**The maximum zone-centre phonon frequency without LO shift, density and minimum optical phonon frequency of crystals of three elements**

The table lists the maximum zone-centre phonon frequency without LO shift, density and minimum optical phonon frequency of 6 crystals of three elements. The values were calculated with PET-OMAD-S in UPET 0.3.1. The mean atomic mass comes from the formula alone, not from the calculations.

| crystal | structure | max. phonon at Γ, no LO shift (cm⁻¹) | density (g/cm³) | mean atomic mass (u) | min. optical phonon at Γ (cm⁻¹) |
|---|---|---|---|---|---|
| LuInCu2 | Heusler | 153.00 | 10.21 | 104.2 | 107 |
| MgZnSe2 | P4/mmm | 233.75 | 5.33 | 61.9 | 24 |
| In5Sb4P | R3m | 295.05 | 5.56 | 109.2 | 26 |
| GaIn2P3 | Imm2 | 354.98 | 4.61 | 65.4 | 65 |
| NbSnC2 | R3m | 630.75 | 6.53 | 58.9 | 87 |
| WSi3C4 | P3m1 | 844.65 | 6.01 | 39.5 | 85 |

The density of LuInCu2 is 10.21 g/cm³. This is the highest value in the table. The density of GaIn2P3 is the lowest, at 4.61 g/cm³. Crystals with a higher minimum optical phonon frequency mostly have a higher density as well. GaIn2P3 goes against this tendency when set beside MgZnSe2. Its minimum optical phonon frequency is higher (65 cm⁻¹ against 24 cm⁻¹). Its density is lower (4.61 g/cm³ against 5.33 g/cm³).